**Results table: density and formation energy of crystals of four elements**

Below are 9 crystals of four elements with their density and formation energy, as calculated using SevenNet 0.13.0 with SevenNet-0+D3(BJ).

| crystal | structure | density (g/cm³) | formation energy (eV/atom) |
|---|---|---|---|
| Al2AsNO8 | P222 | 2.58 | -1.296 |
| Cs3Rb3Br2O2 | Fmmm | 3.94 | -1.443 |
| PrBiS2Cl2 | P4mm | 5.81 | -1.536 |
| Mg2Zn3Cd2O7 | R3m | 5.19 | -1.672 |
| ZrTiN2Cl2 | Pmm2 | 3.62 | -1.734 |
| KLiTa2O6 | R3 | 6.78 | -2.722 |
| Mg2HfGeO6 | R3 | 6.17 | -2.753 |
| BaLiGaF6 | P-31c | 4.05 | -3.185 |
| BaSrHf2O6 | Amm2 | 7.88 | -3.504 |

At the top of the formation energy range sits Al2AsNO8 with -1.296 eV/atom. At the bottom is BaSrHf2O6 with -3.504 eV/atom. Crystals with a higher density mostly have a lower formation energy, though not in every case. One exception: PrBiS2Cl2 has the higher density (5.81 g/cm³ against 3.62 g/cm³ for ZrTiN2Cl2), yet its formation energy (-1.536 eV/atom) is higher than that of ZrTiN2Cl2 (-1.734 eV/atom).